For 13 films that contain oxygen, the table gives ionisation energy, electron affinity and band gap. The values come from PBE calculations run in CP2K 2026.2. Geometries come from a prior relaxation with PBEsol.

| crystal | crystal structure | film | ionisation energy (eV) | electron affinity (eV) | band gap (eV) |
|---|---|---|---|---|---|
| V2O5(010) | Pmmn | 11.6 Å | 6.61 | 5.365 | 1.248 |
| Mg4ZnO5(110) | C2/m | 11.3 Å | 4.97 | 3.257 | 1.715 |
| SnO2(0001) | P3_221 | 10.4 Å | 7.25 | 5.376 | 1.877 |
| Zn2SO(010) | Cm | 10.4 Å | 6.15 | 4.138 | 2.008 |
| NaGeNO(100) | Pca2_1 | 8.4 Å | 5.50 | 3.264 | 2.241 |
| Sr2HfSnO6(100) | I4/m | 8.5 Å | 6.05 | 3.638 | 2.410 |
| MgO(10-10) | wurtzite | 11.4 Å | 5.20 | 2.526 | 2.674 |
| CaV2O6(110) | C2/m | 6.8 Å | 7.52 | 4.663 | 2.853 |
| NbAlO4(100) | C2/m | 17.4 Å | 7.73 | 4.562 | 3.164 |
| HfO2(001) | rutile | 8.0 Å | 5.19 | 1.876 | 3.316 |
| Li2TaNbO6(010) | Amm2 | 13.1 Å | 7.76 | 4.363 | 3.395 |
| YNbO4(001) | P2/c | 7.9 Å | 7.22 | 3.671 | 3.544 |
| MgTiO3(0001) | R-3 | 9.2 Å | 5.92 | 2.241 | 3.677 |

The largest electron affinity in the table belongs to SnO2(0001), at 5.376 eV, and the smallest to HfO2(001), at 1.876 eV. Crystals with a larger electron affinity mostly have a higher ionisation energy as well.

V2O5(010) and Li2TaNbO6(010) go against this: V2O5(010) has the larger electron affinity of the two (5.365 eV against 4.363 eV), yet its ionisation energy is lower, 6.61 eV against 7.76 eV. A mean electron affinity of 2.675 eV holds for the 3 crystals that contain magnesium, against 4.092 eV for the rest.